We calculated the maximum shift of a host atom, outward shift of the neighbours and defect formation energy of 10 silicon vacancies in crystals that contain oxygen with PBEsol, using Quantum ESPRESSO, and list them in the following table.

\begin{tabular}{lrrrrr}
\hline
crystal & crystal structure & defect & max. shift of a host atom (Å) & mean outward shift of neighbours (Å) & defect formation energy (eV) \\
\hline
SrSiO3 & cubic perovskite & Si vacancy, cell of 39 atoms & 0.180 & 0.180 & 11.042 \\
SiGeO4 & Pmmm & Si vacancy (site 1 of 2), cell of 35 atoms & 0.204 & 0.143 & 14.260 \\
Al2SiO5 & P-1 & Si vacancy (site 1 of 2), cell of 31 atoms & 0.234 & 0.163 & 15.216 \\
MgSiO3 & R3c & Si vacancy, cell of 39 atoms & 0.285 & 0.194 & 13.528 \\
Si2CO6 & C2 & Si vacancy, cell of 35 atoms & 0.350 & -0.126 & 14.773 \\
TiSiO4 & Cmmm & Si vacancy, cell of 23 atoms & 0.460 & 0.229 & 13.252 \\
Si3GeO8 & C2 & Si vacancy (site 2 of 2), cell of 23 atoms & 0.937 & -0.240 & 15.405 \\
ZrSi3O8 & P3 & Si vacancy (site 3 of 3), cell of 35 atoms & 1.494 & 0.008 & 14.851 \\
HfTiSi2O8 & P3 & Si vacancy (site 2 of 2), cell of 35 atoms & 1.937 & -0.444 & 13.429 \\
ZrSiO4 & Imm2 & Si vacancy, cell of 35 atoms & 1.946 & -0.267 & 13.473 \\
\hline
\end{tabular}

Values of maximum shift of a host atom range from 0.180 Å for the Si vacancy in SrSiO3 to 1.946 Å for the Si vacancy in ZrSiO4. Across the table, a larger outward shift of the neighbours generally occurs with a smaller maximum shift of a host atom. The Si vacancy in TiSiO4 runs against this trend: its outward shift of the neighbours is larger than that of the Si vacancy in SiGeO4 (0.229 Å against 0.143 Å), yet its maximum shift of a host atom is larger (0.460 Å against 0.204 Å). Each defect is neutral, and its energy assumes that atoms are exchanged with the pure elements.